## Table of change in volume per atom and distance to the site's neighbours for point defects in crystals that contain rhodium

For 10 point defects in crystals that contain rhodium, I computed the change in volume per atom and distance to the site's neighbours with the chgnet package at the CHGNet 0.3.0 level, and the results are collected in the following table.

| crystal | crystal structure | defect | change in volume (%) | mean distance to neighbours (Å) |
|---|---|---|---|---|
| Rh | fcc | 3.7% V | -0.263 | 2.68 |
| BaRh2As2 | I4/mmm | 25% Ru | -0.273 | 2.45 |
| LaRh2B2C | I4/mmm | Ce-doped, cell of 30 atoms | -0.575 | 2.65 |
| LaRhGe3 | I4mm | 16.7% Sb | 5.714 | 2.58 |
| Rh2O3 | R-3c | Pt-doped, cell of 40 atoms | 0.413 | 2.07 |
| ScRh3B | Pm-3m | 12.5% C | -0.021 | 2.02 |
| NbRh3 | Cu3Au type | 16.7% Pd | 0.974 | 2.77 |
| Al6CuRh | P4/mmm | Sn-doped, cell of 32 atoms | 3.160 | 2.99 |
| Cr3Rh | Pm-3n | Co-doped, cell of 32 atoms | -1.246 | 2.50 |
| CuRhO2 | R-3m | Pd-doped, cell of 28 atoms | 0.991 | 2.14 |

Among these crystals, the change in volume per atom reaches its maximum of 5.714 % for LaRhGe3 with 16.7% Sb and its minimum of -1.246 % for Co-doped Cr3Rh. The distance to the site's neighbours does not follow the change in volume per atom in any evident way here.